We calculated the band gaps of 18 crystals of space group R-3 with PBEsol, using Quantum ESPRESSO, and collected the results in this table. All geometries were relaxed with PBE first, and the values here were calculated on those. Unlike the other columns, the mean atomic mass is simply worked out from each formula.

| crystal | mean atomic mass (u) | band gap (eV) |
|---|---|---|
| Li8VO6 | 13 | 0.000 |
| Al3GaO6 | 25 | 4.486 |
| MgFeO3 | 26 | 0.000 |
| Al6WO12 | 28 | 3.051 |
| MgRuO3 | 35 | 0.000 |
| Li2TaNbO6 | 38 | 2.765 |
| La4Ti3O12 | 47 | 2.984 |
| LiTaO3 | 47 | 4.400 |
| W3MoO12 | 52 | 0.367 |
| MgOsO3 | 53 | 0.000 |
| HfSn3O8 | 55 | 1.647 |
| In6WO12 | 56 | 1.702 |
| GaInS3 | 56 | 0.155 |
| TaAg2SbO6 | 61 | 1.509 |
| La4Hf3O12 | 68 | 4.247 |
| Ba2LaTaO6 | 69 | 3.612 |
| LaTaPb2O6 | 83 | 2.748 |
| Ba2TaBiS6 | 86 | 0.828 |

Li2TaNbO6 and LaTaPb2O6 nearly match in band gap (2.765 eV and 2.748 eV), while their values of mean atomic mass, 38 u and 83 u, are clearly apart. There is no clear connection between the band gap and the mean atomic mass for these crystals. On average, the band gap is 0.000 eV for the 3 crystals that contain magnesium and 2.300 eV for the rest.